Here we have 8 crystals that contain molybdenum. Their mean nearest-neighbour distance and density were computed with MACE-MPA-0+D3(BJ), using MACE.

```
crystal    structure  mean nearest-neighbour distance (Å)  density (g/cm³)
WMoTe2Se2       P3m1                                2.607            8.583
MoSe2         P2_1/m                                2.539            6.948
WMo3Se4S4       P3m1                                2.462            6.668
W2Mo2SeS7         Pm                                2.412            6.621
WMoS4             Pm                                2.406            6.394
Mo2SeS3           Cm                                2.429            5.557
Mo2SeS3         P2/m                                2.427            5.544
BaMoP2O8        C2/m                                1.685            4.062
```

For the density, the extremes are WMoTe2Se2 (8.583 g/cm³) and BaMoP2O8 (4.062 g/cm³). There is a clear tendency in the table for a higher density to come with a larger mean nearest-neighbour distance. The tendency does not hold for W2Mo2SeS7 and Mo2SeS3 (Cm). The density is 6.621 g/cm³ for W2Mo2SeS7 and 5.557 g/cm³ for Mo2SeS3 (Cm), while the mean nearest-neighbour distance is 2.412 Å and 2.429 Å respectively, so the mean nearest-neighbour distance of W2Mo2SeS7 is smaller. If we split the table, the 4 crystals that contain tungsten average 7.067 g/cm³ in density, the remaining ones 5.528 g/cm³.